## Table of surface energy relative to the bulk and H2, ionisation energy and electron affinity for films with (11-20) faces

Below are surface energy relative to the bulk and H2, ionisation energy and electron affinity for 6 films with (11-20) faces. All numbers come from PBEsol calculations run in GPAW 26.7.0.

<table>
<tr><th>crystal</th><th>crystal structure</th><th>film</th><th>surface energy against bulk and H2 (J/m²)</th><th>ionisation energy (eV)</th><th>electron affinity (eV)</th></tr>
<tr><td>Ge(11-20)</td><td>P6_3/mmc</td><td>10.0 Å, H-capped</td><td>0.376</td><td>4.459</td><td>3.4</td></tr>
<tr><td>GeSn(11-20)</td><td>P3m1</td><td>8.6 Å, H-capped</td><td>0.330</td><td>4.468</td><td>3.9</td></tr>
<tr><td>Si3Ge2Sn(11-20)</td><td>P3m1</td><td>8.1 Å, H-capped</td><td>0.207</td><td>4.585</td><td>3.4</td></tr>
<tr><td>Si2Sn(11-20)</td><td>P3m1</td><td>8.2 Å, H-capped</td><td>0.166</td><td>4.619</td><td>3.5</td></tr>
<tr><td>SiGe(11-20)</td><td>wurtzite</td><td>5.9 Å, H-capped</td><td>0.264</td><td>5.071</td><td>3.0</td></tr>
<tr><td>SiC(11-20)</td><td>wurtzite</td><td>4.6 Å, H-capped</td><td>0.001</td><td>5.484</td><td>2.0</td></tr>
</table>

Broadly, where the ionisation energy is higher, the surface energy relative to the bulk and H2 is lower. SiGe(11-20) and Si3Ge2Sn(11-20) go against this: SiGe(11-20) has the higher ionisation energy (5.071 eV against 4.585 eV), yet its surface energy relative to the bulk and H2 is higher, 0.264 J/m² against 0.207 J/m².